## Calculated mean nearest-neighbour distance and minimum direct gap for films that contain hafnium

For 14 films that contain hafnium, the mean nearest-neighbour distance and minimum direct gap were calculated with PBE using the unnamed code, and the results are collected in the table below.

```
crystal,crystal structure,film,mean nearest-neighbour distance (Å),minimum direct gap (eV)
HfSnO4(101),I4_1/amd,9.7 Å,1.97,1.95
ZrHfO4(100),P2_1,15.3 Å,2.06,3.50
HfO2(100),Pca2_1,5.3 Å,2.00,4.11
Zr3HfO8(001),Immm,6.9 Å,2.01,3.75
HfWO4(100),Pmn2_1,6.1 Å,1.93,0.27
Sr2HfSnO6(100),I4/m,8.7 Å,2.12,2.47
HfNbO4(010),Pmmn,7.2 Å,2.01,0.15
HfGeO4(100),Cmmm,6.6 Å,1.90,1.62
HfSiO4(110),I4_1/amd,4.7 Å,1.74,3.94
HfPtSe2S2(110),Imm2,5.3 Å,2.42,0.33
HfTiO4(100),C2/m,18.3 Å,1.91,2.32
KLaHf2O6(100),Imm2,11.7 Å,2.14,3.77
HfSi2O6(001),–,"8 Å, Hf at the surface",1.78,0.98
HfSe2(001),P2_1/c,13.2 Å,2.61,1.07
```

The minimum direct gap and the mean nearest-neighbour distance do not appear to be related in any clear way for these crystals. The minimum direct gap ranges from 0.15 eV for HfNbO4(010) to 4.11 eV for HfO2(100).